# Volume per atom and formation energy of crystals that contain silver

This table lists the volume per atom and formation energy of 12 crystals that contain silver, which I calculated with vdW-DF-cx in SIESTA.

```
crystal,structure,volume per atom (Å³),formation energy (eV/atom)
CuAg,CsCl type,14.29,0.12
Cu3Ag3Sn2,Pmm2,16.66,0.07
NiCu4Ag2,I4mm,12.91,0.07
GaAgTe2,I4/mcm,25.25,-0.03
AgSi2P3,Imm2,19.70,-0.08
InCuAgRh,Pmmm,15.49,-0.10
AgAuPdSn,Pm,17.85,-0.20
Cu3AgBr4,P-43m,24.42,-0.37
Lu4Ag2AuPt,R-3m,20.80,-0.72
AlAgO2,P4/mmm,12.17,-1.47
Rb2KCr2AgO8,P-3m1,16.66,-1.99
YAgW2O8,C2/m,12.64,-2.46
```

In this table I see no clear relation between the volume per atom and the formation energy. I split the table into the 3 crystals that contain oxygen and the others. The mean volume per atom is 13.82 Å³ for the first group and 18.60 Å³ for the second. The volume per atom ranges from 12.17 Å³ for AlAgO2 up to 25.25 Å³ for GaAgTe2.

Not every crystal here is known to be makeable. The calculations do not settle this, and some of the structures exist only on paper.